The following table covers 9 crystals of space group P2 that contain oxygen. Their lattice parameter a, density and formation energy are not measured values but results of MACE-MPA-0+D3(BJ) calculations that I carried out with MACE 0.3.16. These calculations say nothing about whether every crystal listed can be made, and some exist only on paper.

| crystal | a (Å) | density (g/cm³) | formation energy (eV/atom) |
|---|---|---|---|
| LuYTa2O8 | 5.0829 | 8.6 | −3.5011 |
| TaNbIn2O8 | 4.8891 | 7.1 | −2.4745 |
| La2TaNbO8 | 5.2979 | 6.8 | −3.3897 |
| Y2TaNbO8 | 5.1306 | 6.4 | −3.3977 |
| InCu3O2 | 4.6559 | 6.4 | −0.4529 |
| YScTaNbO8 | 4.9829 | 6.0 | −3.3367 |
| Sc2TaNbO8 | 4.8155 | 5.8 | −3.3190 |
| YScNb2O8 | 5.0196 | 5.1 | −3.2446 |
| SiGeCO6 | 4.8571 | 3.1 | −1.8388 |

La2TaNbO8 has the largest lattice parameter a in the table, at 5.2979 Å, while InCu3O2 has the smallest, at 4.6559 Å. A larger lattice parameter a usually goes with a lower formation energy in this table.

The tendency does not hold for TaNbIn2O8 and Sc2TaNbO8. The lattice parameter a is 4.8891 Å for TaNbIn2O8 and 4.8155 Å for Sc2TaNbO8, so it is larger for TaNbIn2O8, whereas the formation energy of TaNbIn2O8 (−2.4745 eV/atom) is higher than that of Sc2TaNbO8 (−3.3190 eV/atom). Of the crystals in the table, 6 contain tantalum. Their mean lattice parameter a is 5.0332 Å, compared with 4.8442 Å for the remaining ones. For Sc2TaNbO8 4.8155 Å, Y2TaNbO8 5.1306 Å, La2TaNbO8 5.2979 Å, which varies only one element down a group of the periodic table, the lattice parameter a rises from each member to the next.